Below are the product of resistivity and mean free path, density and c-axis Drude plasma energy of 8 crystals that contain silver. None of these numbers are measured. They come from PBEsol calculations done in VASP.

\begin{tabular}{lrrr}
\hline
crystal & resistivity × mean free path (×10⁻¹⁶ Ω m²) & density (g/cm³) & c-axis Drude plasma energy (eV) \\
\hline
AgAuSn2 (P-3m1) & 10.9 & 10.0 & 6.179 \\
Cu2Ag (P4/nmm) & 8.4 & 9.5 & 8.219 \\
CuAgRu (P3m1) & 6.8 & 10.9 & 4.936 \\
AgRh2Ru (P3m1) & 6.4 & 12.1 & 4.345 \\
AgW2 (I4/mmm) & 8.0 & 16.5 & 4.895 \\
CuAgIrRu (P3m1) & 7.3 & 13.8 & 4.997 \\
Ag2Pt (CdI2 type) & 9.4 & 14.4 & 5.894 \\
InCu2Ag (P-3m1) & 8.4 & 9.3 & 7.793 \\
\hline
\end{tabular}

Looking at the density, the range runs from 9.3 g/cm³ for InCu2Ag up to 16.5 g/cm³ for AgW2. The c-axis Drude plasma energy and the density broadly run in opposite directions here. A higher c-axis Drude plasma energy usually means a lower density, though not in every case. Ag2Pt goes against this. Its c-axis Drude plasma energy is higher than that of CuAgRu (5.894 eV against 4.936 eV), yet its density is higher (14.4 g/cm³ against 10.9 g/cm³).